We calculated the elastic constant C44, elastic constant C11 and density of 19 crystals of space group R3m with MACE-MPA-0, using MACE, and the results are collected in the following table.

```
crystal       C44 (GPa)  C11 (GPa)  density (g/cm³)
Zr2HfNb2N5       146.05      409.6             8.81
HfTaVC2           65.80      400.9            11.49
HfV4CN4          113.94      371.3             7.95
Sc2Hf3PC4        124.06      341.8             8.53
TaNbV3Mn          86.46      322.0             9.03
TiSiC2            57.40      285.8             3.52
Mn2CoNiSb2        58.81      194.8             7.65
Zn6CuO7           28.14      193.1             5.45
AlGa4P5           36.95      145.9             3.67
Ge9Pb             25.65      109.3             5.72
YInSeO            19.74      102.0             5.29
Cu5Se2S3          16.83       94.5             4.94
NbSi4Ge4C         16.78       90.1             4.36
Li4ZnGaAg2        17.39       86.4             5.00
YInS2              9.91       73.0             4.24
Zn3Cd2Te3Se2      14.74       69.8             5.35
KTiPI             13.66       65.5             3.69
GeSn2Pb2           7.18       44.7             6.75
CsRbCl2O6          8.43       37.8             3.04
```

For most of the crystals, a higher density goes together with a higher elastic constant C11. An exception is GeSn2Pb2: its density (6.75 g/cm³) is higher than that of TiSiC2 (3.52 g/cm³), yet its elastic constant C11 (44.7 GPa) is lower than that of TiSiC2 (285.8 GPa).

Among the crystals considered, HfTaVC2 has the highest density (11.49 g/cm³) and CsRbCl2O6 the lowest (3.04 g/cm³). The mean density is 9.49 g/cm³ for the 3 crystals that contain vanadium and 5.38 g/cm³ for the rest of the set. Calculations of this kind do not establish whether all of these crystals can be made, and some of them exist only on paper.